**The electron affinity, minimum direct gap and ionisation energy of films that contain aluminium**

Below are 7 films that contain aluminium with their electron affinity, minimum direct gap and ionisation energy. Every value comes from an LDA calculation in CP2K. All calculations start from structures that had been relaxed with r2SCAN.

```
crystal           crystal structure    film  electron affinity (eV)  minimum direct gap (eV)  ionisation energy (eV)
AlInO3(11-20)                   R3m   8.1 Å                   5.316                    1.457                     6.8
Al2In3As5(11-20)                R3m   6.3 Å                   4.746                    0.633                     5.2
AlCuS2(110)                   I-42d   5.6 Å                   4.659                    1.394                     5.8
AlInP2(100)                   P-4m2  18.0 Å                   4.434                    1.383                     5.4
Al2GaInSb4(010)                  Cm  11.0 Å                   4.264                    0.664                     4.9
Al5SbAs3P(010)                   Cm   4.1 Å                   3.812                    1.952                     5.8
AlN(110)                zinc blende  18.6 Å                   3.062                    2.811                     5.8
```

AlInO3(11-20) has the highest ionisation energy in the table, 6.8 eV, and Al2GaInSb4(010) has the lowest, at 4.9 eV. As a rule, though not without exceptions, a larger minimum direct gap goes with a higher ionisation energy in this table. AlN(110) and AlInO3(11-20) go against the tendency. With 2.811 eV against 1.457 eV, the minimum direct gap of AlN(110) is larger, while its ionisation energy, 5.8 eV, is lower than that of AlInO3(11-20), 6.8 eV.